### A table of maximum atomic spin moment and Fermi velocity for crystals of two elements

For 10 crystals of two elements I computed the maximum atomic spin moment and Fermi velocity with PBEsol in Quantum ESPRESSO 7.5. The table gives the results.

| crystal | max. spin moment of an atom (μB) | mean Fermi velocity (×10⁵ m/s) |
|---|---|---|
| TiMo (P4/mmm) | 0.00 | 4.0 |
| NbMn (Cmmm) | 0.73 | 3.9 |
| Fe2Ni (I4/mmm) | 2.49 | 3.7 |
| CrH2 (fluorite) | 0.00 | 3.3 |
| InCo (CsCl type) | 0.34 | 3.2 |
| FeCo3 (Cmmm) | 2.49 | 3.1 |
| NiAg (NiAs type) | 0.22 | 3.0 |
| AlFe3 (Fm-3m) | 2.40 | 2.6 |
| NiAg (CsCl type) | 0.21 | 2.3 |
| CoCu2 (fluorite) | 1.53 | 1.6 |

The mean maximum atomic spin moment is 2.46 μB for the 3 crystals that contain iron and 0.43 μB for the remaining ones. I find no clear link between the Fermi velocity and the maximum atomic spin moment in this set.